# Calculated formation energy and density of states near the Fermi level of crystals that contain indium

Calculations with LDA in GPAW give the formation energy and density of states near the Fermi level of the 17 crystals that contain indium listed in the table below. The mean atomic mass in the table is not a result of the calculations. It follows directly from the formula.

| crystal | structure | formation energy (eV/atom) | mean atomic mass (u) | DOS within 0.2 eV of the Fermi level (states/eV per atom) |
|---|---|---|---|---|
| La2InRuO6 | Fm-3m | −2.45 | 59.0 | 0.45 |
| InBSbN | R3m | −0.01 | 65.3 | 0.12 |
| ZnAlIn | P4mm | 0.13 | 69.1 | 0.35 |
| TiInCu2 | Heusler | −0.18 | 72.4 | 0.46 |
| InNi2As | Pmn2_1 | −0.30 | 76.8 | 0.32 |
| InGeSbSe4 | I-4m2 | −0.24 | 89.3 | 0.21 |
| InAuS2 | P3m1 | −0.30 | 94.0 | 0.19 |
| InAg3 | Cu3Au type | −0.06 | 109.6 | 0.28 |
| GaInTe2 | R-3m | −0.26 | 109.9 | 0.41 |
| InCdAg | Fmmm | −0.03 | 111.7 | 0.31 |
| LuInPd2 | Heusler | −0.86 | 125.7 | 0.45 |
| Ta3InC | Pm-3m | −0.07 | 133.9 | 1.32 |
| In4Bi3P | Amm2 | 0.04 | 139.6 | 0.44 |
| InAuTe2 | P3m1 | −0.13 | 141.7 | 0.25 |
| InAuSn | Cm | −0.24 | 143.5 | 0.32 |
| Hf2InAg | P4mm | −0.16 | 144.9 | 0.66 |
| InAu3 | Pmmn | −0.17 | 176.4 | 0.31 |

The mean atomic mass and the density of states near the Fermi level do not appear to be related in any clear way for these crystals.